The table below lists the electron affinity, mean nearest-neighbour distance, ionisation energy and surface energy of 9 films with (001) faces, all calculated with PBE in VASP.

| crystal | crystal structure | film | electron affinity (eV) | mean nearest-neighbour distance (Å) | ionisation energy (eV) | surface energy (J/m²) |
|---|---|---|---|---|---|---|
| ScInO3(001) | C2/m | 6.6 Å | 3.944 | 2.12 | 6.4 | 0.66 |
| GeO2(001) | P4_2/mnm | 8.7 Å | 6.586 | 1.84 | 7.1 | 1.85 |
| HfO2(001) | Pnma | 9.8 Å | 3.856 | 2.05 | 7.6 | 0.83 |
| ScNbO4(001) | I4_1/a | 8.0 Å | 4.280 | 1.91 | 7.6 | 0.62 |
| TiO2(001) | Pbcn | 9.9 Å | 4.466 | 1.84 | 7.0 | 0.95 |
| CaSe(001) | rock salt | 11.8 Å | 2.589 | 2.95 | 4.8 | 0.36 |
| RuTe2(001) | Pa-3 | 9.7 Å | 4.312 | 2.59 | 4.8 | 0.81 |
| KNaTe(001) | Pnma | 18.8 Å | 1.755 | 3.23 | 3.6 | 0.27 |
| MgSiO3(001) | Pnma | 9.7 Å | 3.306 | 1.82 | 6.7 | 1.26 |

Compare the mean nearest-neighbour distance with the surface energy: where the first is larger, the second is usually lower. A counterexample is found in RuTe2(001) and ScNbO4(001): 2.59 Å against 1.91 Å in mean nearest-neighbour distance, so RuTe2(001) has the larger mean nearest-neighbour distance, but 0.81 J/m² against 0.62 J/m² in surface energy, so its surface energy is higher. The mean nearest-neighbour distance is largest for KNaTe(001), at 3.23 Å, and smallest for MgSiO3(001), at 1.82 Å.